## Crystals of space group P-4m2 and their calculated maximum zone-centre phonon frequency without LO shift and volume per atom

Listed here are 10 crystals of space group P-4m2 with their maximum zone-centre phonon frequency without LO shift and volume per atom, calculated at the PET-MAD-S 1.6 level using UPET.

| crystal | max. phonon at Γ, no LO shift (cm⁻¹) | volume per atom (Å³) |
|---|---|---|
| Ba2Hf2N3Cl3 | 889 | 21.091 |
| CdPbTe2 | 129 | 41.109 |
| KCuPbN2 | 384 | 19.327 |
| Si3Ge | 490 | 20.752 |
| Zn2PbP2 | 260 | 19.839 |
| ZnPbSe2 | 172 | 30.220 |
| Mg2SeS | 329 | 24.492 |
| GaSbAs2 | 212 | 27.981 |
| HgZnTe2 | 172 | 31.803 |
| RbGaCuAs2 | 240 | 26.476 |

Among these crystals, the volume per atom reaches its maximum of 41.109 Å³ for CdPbTe2 and its minimum of 19.327 Å³ for KCuPbN2. The table shows a general trend of smaller volumes per atom in crystals with higher maximum zone-centre phonon frequencies without LO shift. Ba2Hf2N3Cl3 does not fit this tendency: its maximum zone-centre phonon frequency without LO shift is higher than that of KCuPbN2 (889 cm⁻¹ against 384 cm⁻¹), yet its volume per atom is larger (21.091 Å³ against 19.327 Å³).

Whether each of these crystals can actually be made is not shown by such calculations. Some are known only on paper.